Table of effective hole mass, effective electron mass and mean nearest-neighbour distance for crystals that contain chlorine

Listed here are the effective hole mass, effective electron mass and mean nearest-neighbour distance of 8 crystals that contain chlorine. All values were obtained from PBE+D3(BJ) calculations run in CP2K.

| crystal | hole mass (mₑ) | electron mass (mₑ) | mean nearest-neighbour distance (Å) |
|---|---|---|---|
| CdHgCl4 (P-4m2) | 0.97 | 0.3 | 2.541 |
| AgCl (rock salt) | 0.69 | 0.3 | 2.764 |
| CuCl (wurtzite) | 0.78 | 0.2 | 2.291 |
| CsRbSr2Cl6 (Amm2) | 1.79 | 0.4 | 2.980 |
| Na4MgTe2BrCl (I4mm) | 0.51 | 0.3 | 2.778 |
| CsRbMg2Cl6 (P-6m2) | 1.80 | 0.4 | 2.734 |
| CsSrCl3 (Cmcm) | 1.77 | 0.4 | 3.008 |
| RbSrCl3 (Cmcm) | 1.75 | 0.4 | 2.955 |

A larger mean nearest-neighbour distance mostly goes together with a larger effective electron mass in this table. Exceptions exist, such as Na4MgTe2BrCl compared with CsRbMg2Cl6. The mean nearest-neighbour distance of Na4MgTe2BrCl (2.778 Å) is larger than that of CsRbMg2Cl6 (2.734 Å), but its effective electron mass (0.3 mₑ) is smaller than 0.4 mₑ. Of all entries, CsSrCl3 has the largest mean nearest-neighbour distance, at 3.008 Å, while CuCl has the smallest mean nearest-neighbour distance, at 2.291 Å.